Calculated reflectance at 589 nm, refractive index at 193 nm and extinction coefficient at 193 nm of 9 crystals of three elements are given below. Method: r2SCAN (shifted to the RS-DDH gap). Program: VASP.

| crystal | reflectance at 589 nm (%) | refractive index at 193 nm | extinction coefficient at 193 nm |
|---|---|---|---|
| PbTiO3 (P4mm) | 17 | 3.00 | 1.55 |
| PbZrO3 (cubic perovskite) | 18 | 2.75 | 1.61 |
| SrSnO3 (Imma) | 9 | 2.06 | 0.27 |
| HfPbO3 (cubic perovskite) | 17 | 2.62 | 1.30 |
| PbTiO3 (cubic perovskite) | 22 | 2.61 | 1.83 |
| KTaO3 (cubic perovskite) | 13 | 2.28 | 1.10 |
| Mg2PN3 (Cmc2_1) | 10 | 2.32 | 0.00 |
| SnPbO3 (cubic perovskite) | 15 | 2.07 | 1.43 |
| KNbO3 (R3m) | 13 | 2.57 | 1.38 |

Reflectance at 589 nm ranges from 9 % for SrSnO3 to 22 % for PbTiO3 (cubic perovskite). The table shows a tendency toward a higher reflectance at 589 nm in crystals with a higher extinction coefficient at 193 nm. Compare SnPbO3 and HfPbO3: extinction coefficient at 193 nm 1.43 against 1.30, reflectance at 589 nm 15 % against 17 %. Here the higher extinction coefficient at 193 nm comes with a reflectance at 589 nm that is lower. Mean reflectance at 589 nm: 18 % for the 5 crystals that contain lead, 11 % for the rest.